Table of minimum direct gap and surface energy for films with (001) faces

The data cover 11 films with (001) faces. Their minimum direct gap and surface energy were computed in VASP 6.6.1 at the PBE level.

```
crystal	crystal structure	film	minimum direct gap (eV)	surface energy (J/m²)
TlI(001)	rock salt	7.1 Å	2.8	0.05
CsCl(001)	rock salt	10.6 Å	4.6	0.09
CaSe(001)	rock salt	11.8 Å	2.2	0.36
CaO(001)	rock salt	14.5 Å	2.9	0.64
TiO2(001)	I4_1/amd	9.7 Å	1.8	1.02
In2WO6(001)	P4_2/mnm	9.6 Å	1.4	1.07
ScN(001)	rock salt	4.5 Å	0.5	1.16
GeSnO4(001)	P2_1/c	7.7 Å	1.2	1.24
ScTaO4(001)	P2/c	10.3 Å	3.3	1.25
ScAlO3(001)	C2/m	5.8 Å	3.4	1.25
MgSiO3(001)	Pnma	9.7 Å	3.4	1.26
```

In this table, the surface energy does not follow the minimum direct gap in any clear way.